The formation energy, elastic constant C12 and mean nearest-neighbour distance shown for these 8 crystals of space group P-6m2 are calculated values, obtained with PET-OMat-S in UPET.

\begin{tabular}{lrrr}
\hline
crystal & formation energy (eV/atom) & C12 (GPa) & mean nearest-neighbour distance (Å) \\
\hline
BeSiN2 & -0.174 & 1080 & 1.69 \\
Ta4AlGeC2 & -0.536 & 112 & 2.34 \\
TaAl6W & -0.071 & 424 & 2.78 \\
Ru3Si2 & -0.124 & 246 & 2.45 \\
ZrCo6SiGe5 & -0.376 & 97 & 2.43 \\
SrMgGe & -0.403 & 26 & 2.96 \\
Ba2AgAuP2 & -0.814 & 40 & 2.88 \\
La2Co2I & -0.657 & 44 & 2.84 \\
\hline
\end{tabular}

Of all the crystals listed, BeSiN2 has the highest elastic constant C12 (1080 GPa) and SrMgGe the lowest elastic constant C12 (26 GPa). Sorting the table by elastic constant C12 reveals a broad trend: crystals with a higher elastic constant C12 mostly have a smaller mean nearest-neighbour distance. The rule does not hold for every pair. TaAl6W has a higher elastic constant C12 than Ta4AlGeC2 (424 GPa against 112 GPa), yet a larger mean nearest-neighbour distance (2.78 Å against 2.34 Å). Averaged over the 3 crystals that contain silicon, the elastic constant C12 comes to 474 GPa. For the others it is 129 GPa.